We calculated the density, density of states near the Fermi level and mean nearest-neighbour distance of 9 crystals that contain hafnium with PBEsol, using VASP, and the results are collected in the following table.

```
crystal,density (g/cm³),DOS within 0.2 eV of the Fermi level (states/eV per atom),mean nearest-neighbour distance (Å)
HfPbH6 (C2/m),9.649,0.1,2.0409
HfTiNb2N4 (P2/m),9.317,0.4,2.1605
HfW2MoN4 (P-6m2),14.042,0.4,2.1701
HfGaNi (P-62m),11.408,0.3,2.5383
HfSi2 (Cmcm),8.173,0.2,2.5536
HfCuGe (I4/mmm),11.166,0.3,2.5864
HfTiTa2Si4 (Pmmm),9.388,0.5,2.5901
HfPd4Ge (P-6m2),12.026,0.6,2.6135
Hf4Zn3 (P6/mmm),12.190,0.9,2.7076
```

The mean nearest-neighbour distance tends to be larger where the density of states near the Fermi level is higher, although the trend is not strict. An exception is HfTiNb2N4: its density of states near the Fermi level (0.4 states/eV per atom) is higher than that of HfSi2 (0.2 states/eV per atom), yet its mean nearest-neighbour distance (2.1605 Å) is smaller than that of HfSi2 (2.5536 Å).

Another departure concerns HfW2MoN4, whose density of states near the Fermi level of 0.4 states/eV per atom exceeds the 0.3 states/eV per atom of HfCuGe, while its mean nearest-neighbour distance of 2.1701 Å is smaller than the 2.5864 Å obtained for HfCuGe. The mean nearest-neighbour distance is largest for Hf4Zn3 (2.7076 Å) and smallest for HfPbH6 (2.0409 Å).